In this example, 9 crystals of space group P3m1 that contain silicon are compared. Their density, formation energy and density of states near the Fermi level were calculated with PBE, using the unnamed plane-wave code.

| crystal | density (g/cm³) | formation energy (eV/atom) | DOS within 0.2 eV of the Fermi level (states/eV per atom) |
|---|---|---|---|
| Si3SnC2 | 3.916 | 0.5329 | 0.08 |
| Si2GeSnC2 | 4.756 | 0.3988 | 0.13 |
| ZrSi3Ge2C2 | 4.669 | 0.1264 | 0.34 |
| VSi3C4 | 3.526 | −0.1005 | 0.25 |
| VCoRuSi6 | 4.870 | −0.2733 | 0.52 |
| CoPdRuSi6 | 5.461 | −0.3223 | 0.33 |
| Ta3Co2NiSi3 | 9.748 | −0.3332 | 0.41 |
| CoIrRuSi6 | 6.626 | −0.3934 | 0.36 |
| CoPtSi | 11.678 | −0.4378 | 0.63 |

- When the crystals are compared in pairs, the one with the higher formation energy usually has the lower density.
- An exception to this tendency is formed by Si2GeSnC2 and VSi3C4. The formation energy of Si2GeSnC2 is higher (0.3988 eV/atom against −0.1005 eV/atom), yet its density (4.756 g/cm³) is higher than that of VSi3C4 (3.526 g/cm³).
- The table can be split into the 4 crystals that contain carbon and the rest. The mean formation energy is 0.2394 eV/atom for the first group and −0.3520 eV/atom for the second.
- The lowest formation energy in this set, −0.4378 eV/atom, belongs to CoPtSi, and the highest formation energy, 0.5329 eV/atom, belongs to Si3SnC2.